For 9 elemental crystals, the table lists the volume per atom and density as computed with PBE+D3. I ran all calculations in VASP.

| crystal | structure | volume per atom (Å³) | density (g/cm³) |
|---|---|---|---|
| Tc | fcc | 13.7 | 11.73 |
| Cu | fcc | 11.3 | 9.30 |
| Ni | fcc | 10.6 | 9.24 |
| Tm | bcc | 32.0 | 8.76 |
| Zr | bcc | 21.7 | 6.99 |
| Te | P4/nmm | 36.6 | 5.79 |
| Ge | diamond | 23.6 | 5.12 |
| Al | fcc | 16.1 | 2.78 |
| Sr | I4_1/amd | 52.7 | 2.76 |

As a rule, though not without exceptions, the crystals with a larger volume per atom are those whose density is lower. An exception: Tm has a larger volume per atom than Al (32.0 Å³ against 16.1 Å³), yet its density of 8.76 g/cm³ is higher than the 2.78 g/cm³ of Al.

For Tm, the mean atomic mass is 168.9 u, compared with 27.0 u for Al. As density is mean atomic mass over volume per atom, this heavier mass explains why Tm is the denser crystal even though its atoms occupy more room. In terms of density, Tc (11.73 g/cm³) and Sr (2.76 g/cm³) mark the two ends of the set.